Below are change in volume per atom, substitution energy and distance to the site's neighbours of 11 point defects in crystals that contain barium. All values were calculated with r2SCAN in the unnamed code.

| crystal | crystal structure | defect | change in volume (%) | substitution energy (eV) | mean distance to neighbours (Å) |
|---|---|---|---|---|---|
| BaRuO3 | P6_3/mmc | P-doped, cell of 30 atoms | 4.3 | 4.431 | 2.07 |
| BaZn2P2 | I4/mmm | As-doped, cell of 25 atoms | 0.8 | 0.035 | 2.55 |
| Ba2LaSbO6 | R-3 | Zn-doped, cell of 40 atoms | -3.1 | 7.744 | 2.23 |
| BaO2 | I4/mmm | B-doped, cell of 24 atoms | 3.7 | 3.028 | 1.29 |
| BaSi2 | CdI2 type | W-doped, cell of 27 atoms | -2.6 | 4.452 | 2.69 |
| Ba3SnO | Pm-3m | P-doped, cell of 35 atoms | -1.5 | 0.148 | 3.82 |
| BaSb2O6 | P-31m | Y-doped, cell of 54 atoms | -2.8 | 1.124 | 2.46 |
| BaMgF4 | Cmc2_1 | Zn-doped, cell of 24 atoms | 0.6 | 3.668 | 2.04 |
| BaCu2O2 | I4_1/amd | Pb-doped, cell of 30 atoms | 4.4 | 1.143 | 2.44 |
| BaCaTi2O6 | Amm2 | Cs-doped, cell of 40 atoms | 0.9 | 5.929 | 2.93 |
| BaIn2O4 | P2_1/m | Si-doped, cell of 28 atoms | -1.9 | -0.110 | 1.87 |

No clear relation between change in volume per atom and distance to the site's neighbours shows in this table. Neutral defects only. Energies assume exchange of atoms with the pure elements.